For 9 crystals that contain phosphorus, the effective electron mass, bulk modulus, minimum direct gap and shear modulus come from calculations with PBEsol in VASP. The table collects them.

| crystal | electron mass (mₑ) | bulk modulus (GPa) | minimum direct gap (eV) | shear modulus (GPa) |
|---|---|---|---|---|
| CsPTeH2O3 (Cm) | 0.7 | 18.6 | 2.671 | 11.3 |
| Ca2PI (R-3m) | 0.4 | 36.8 | 1.755 | 23.1 |
| Al4InSb4P (I-4) | 0.3 | 56.7 | 1.296 | 29.6 |
| CsK2P (Heusler) | 0.2 | 17.3 | 1.266 | 8.8 |
| LuNiP (half-Heusler) | 0.6 | 130.7 | 1.179 | 55.2 |
| SrZn2P2 (P-3m1) | 0.3 | 70.9 | 0.891 | 44.4 |
| Al2In3As3P2 (Cm) | 0.1 | 66.5 | 0.814 | 33.6 |
| Al2GaSbP2 (Imm2) | 0.2 | 72.7 | 0.672 | 39.5 |
| Mg3AsP (Cmme) | 0.3 | 56.0 | 0.581 | 36.1 |

The bulk modulus ranges from 17.3 GPa for CsK2P to 130.7 GPa for LuNiP. The bulk modulus and the shear modulus tend to rise together. A higher bulk modulus usually comes with a higher shear modulus. Al4InSb4P and Mg3AsP go against this. Al4InSb4P has a higher bulk modulus (56.7 GPa against 56.0 GPa), yet its shear modulus is lower (29.6 GPa against 36.1 GPa). Calculations of this kind do not tell us whether each crystal can be made. Some of them exist only on paper.